The following table reports calculated band gaps for 11 crystals that contain oxygen. The calculations were made with LDA, and GPAW was used throughout. Before these calculations, the structures were relaxed with a different method, r2SCAN. The values of mean atomic mass are taken from the formula of each crystal and were not calculated.

```
crystal,structure,band gap (eV),mean atomic mass (u)
NaLiTa2O6,R3,4.5,48.78
SrZrAl2O6,R32,3.5,32.88
Sr2ZrHfO6,P4/mmm,3.4,54.09
BaHf2SnO6,Pmm2,3.2,70.90
B6O,R-3m,1.9,11.55
TiO2,rutile,1.8,26.62
Ti2SnPbO6,I4mm,1.1,51.76
Ba2ScTaO6,P4/mmm,1.0,59.66
GeSnO4,Pmmm,0.8,42.56
BaPbO3,Imma,0.2,78.51
CaRu2O6,P-31m,0.0,37.58
```

No clear relation between the band gap and the mean atomic mass can be discerned in this table. The band gap ranges from 0.0 eV for CaRu2O6 to 4.5 eV for NaLiTa2O6.

As a rule, LDA yields band gaps that are smaller than the measured ones. Whether each of these crystals can actually be prepared is not established by such calculations. Some are known only as theoretical structures.